### Crystals of space group Pmmn: Fermi velocity and density of states near the Fermi level

For 8 crystals of space group Pmmn, the Fermi velocity and density of states near the Fermi level were calculated with PBE using FLEUR MaX-R8.1. The results are given below. The calculations used structures previously relaxed with PBEsol. Unlike the other columns, the mean atomic mass follows directly from the formula.

```
crystal,mean Fermi velocity (×10⁵ m/s),DOS within 0.2 eV of the Fermi level (states/eV per atom),mean atomic mass (u)
CuRh,2.43,1.3,83.2
NaCd,9.37,0.4,67.7
NiCu,2.32,1.0,61.1
CuAu,10.46,0.3,130.3
NiSi,5.86,0.3,43.4
NaIn,8.00,0.4,68.9
AlCu,8.27,0.3,45.3
CuIr,2.85,1.0,127.9
```

Across the table, the density of states near the Fermi level generally falls as the Fermi velocity rises. NaCd and NiSi run against this tendency: NaCd has the higher Fermi velocity (9.37 ×10⁵ m/s against 5.86 ×10⁵ m/s), yet its density of states near the Fermi level is higher (0.4 states/eV per atom against 0.3 states/eV per atom). The Fermi velocity ranges from 2.32 ×10⁵ m/s for NiCu to 10.46 ×10⁵ m/s for CuAu.